# Table of outward shift of the neighbours and maximum shift of a host atom for point defects in crystals that contain copper

Below, the outward shift of the neighbours and maximum shift of a host atom are listed for 10 point defects in crystals that contain copper. These values were obtained from calculations with PET-MAD-S 1.6 in UPET.

```
crystal    crystal structure                                                       defect  mean outward shift of neighbours (Å)  max. shift of a host atom (Å)
CuS                 P6_3/mmc                    S vacancy (5-fold site), cell of 35 atoms                                 −0.47                           0.61
Cu3Sn               P6_3/mmc                          Cu-on-Sn antisite, cell of 24 atoms                                 −0.10                           0.12
CuAg11Sn4               Fmm2                   Ag vacancy (site 4 of 5), cell of 31 atoms                                 −0.04                           0.11
Ca2Al7Cu                P4mm        Ca vacancy (next to 12 Al and 4 Cu), cell of 39 atoms                                 −0.03                           0.10
Cu                       hcp                                 Cu vacancy, cell of 35 atoms                                 −0.03                           0.03
CuPt                    R-3m                          Pt-on-Cu antisite, cell of 32 atoms                                  0.03                           0.05
Cu4Pt                   Immm  Pt-on-Cu antisite (next to 8 Cu and 4 Pt), cell of 35 atoms                                  0.04                           0.07
CuBiS2                  Pnma                                 Bi vacancy, cell of 31 atoms                                  0.07                           0.56
CuO                 P4_2/mmc                                 Cu vacancy, cell of 31 atoms                                  0.18                           0.19
Cu2GeSe3                  Cc                   Se vacancy (site 3 of 3), cell of 35 atoms                                  0.28                           0.56
```

When the crystals are compared by maximum shift of a host atom and by outward shift of the neighbours, no clear connection between the two is found. The maximum shift of a host atom ranges from 0.03 Å for the Cu vacancy in Cu to 0.61 Å for the S vacancy in CuS.